The following table contains calculated values of the maximum gap near the Fermi level and distance to the site's neighbours for 12 point defects in crystals that contain germanium. The calculations were performed in the unnamed plane-wave code with PBEsol.

| crystal | crystal structure | defect | max. gap near the Fermi level (eV) | mean distance to neighbours (Å) |
|---|---|---|---|---|
| GeO2 | P4_2/mnm | Ta-doped, cell of 48 atoms | 1.51 | 1.977 |
| InGeTe3 | – | 16.7% P, sheet | 0.63 | 2.276 |
| SiGe4 | I-4m2 | P-doped, cell of 30 atoms | 0.21 | 2.421 |
| ZnGeP2 | I-42d | Si-doped, cell of 32 atoms | 0.80 | 2.373 |
| MgGeP2 | I-42d | Si-doped, cell of 40 atoms | 1.29 | 2.251 |
| Al6Ge5 | R-3c | As-doped, cell of 66 atoms | 0.32 | 2.644 |
| SiGe | Cm | 10% Bi | 0.23 | 2.703 |
| Ti2SiGeO8 | Immm | Er-doped, cell of 36 atoms | 0.90 | 2.102 |
| Ge3N4 | Fd-3m | C-doped, cell of 28 atoms | 1.36 | 1.988 |
| CaTiGeO5 | C2/c | In-doped, cell of 32 atoms | 3.09 | 2.129 |
| Sc2Ge2O7 | C2/m | Se-doped, cell of 33 atoms | 3.00 | 2.236 |
| GeSe2 | I-42d | Si-doped, cell of 48 atoms | 1.34 | 2.287 |

The data indicate that maximum gap near the Fermi level and distance to the site's neighbours tend to move in opposite directions. A larger maximum gap near the Fermi level is mostly accompanied by a smaller distance to the site's neighbours. The tendency is not followed by In-doped CaTiGeO5 and Ta-doped GeO2. Here In-doped CaTiGeO5 has the larger maximum gap near the Fermi level, 3.09 eV compared with 1.51 eV, while its distance to the site's neighbours of 2.129 Å is larger than the value of 1.977 Å for Ta-doped GeO2.

Averaged over the 4 crystals that contain oxygen, the distance to the site's neighbours is 2.111 Å. For the others, the average is 2.368 Å. Of the crystals in the table, SiGe with 10% Bi has the largest distance to the site's neighbours, at 2.703 Å, and Ta-doped GeO2 has the smallest, at 1.977 Å.